# Calculated ionisation energy, electron affinity and minimum direct gap of sheets that contain molybdenum

The table below lists the ionisation energy, electron affinity and minimum direct gap of 9 sheets that contain molybdenum, as I calculated them with r2SCAN+rVV10 in VASP. The structures used here were relaxed beforehand with PBE+D3(BJ).

| crystal | form | ionisation energy (eV) | electron affinity (eV) | minimum direct gap (eV) |
|---|---|---|---|---|
| MoTe2 | turned 180°, Te over Mo | 4.878 | 3.940 | 1.24 |
| MoTeS | 2 layers | 5.139 | 4.089 | 1.24 |
| MoTeSe | single layer | 5.161 | 3.722 | 1.46 |
| MoSe2 | 2 layers | 5.282 | 4.069 | 1.59 |
| WMoSe4 | single layer | 5.421 | 3.773 | 1.65 |
| WMoO4 | 2 layers | 6.708 | 5.654 | 1.77 |
| MoSeS | single layer | 5.774 | 3.995 | 1.78 |
| MoS2 | single layer | 6.135 | 4.231 | 1.90 |
| WMoS4 | single layer | 6.025 | 4.100 | 1.92 |

The 3 crystals that contain tellurium have a mean minimum direct gap of 1.31 eV, the others one of 1.77 eV. In most pairs of crystals, the one with the higher ionisation energy also has the larger minimum direct gap. One deviation concerns WMoO4 and WMoS4: with 6.708 eV against 6.025 eV, WMoO4 has the higher ionisation energy, yet its minimum direct gap, 1.77 eV, is smaller than the 1.92 eV of WMoS4.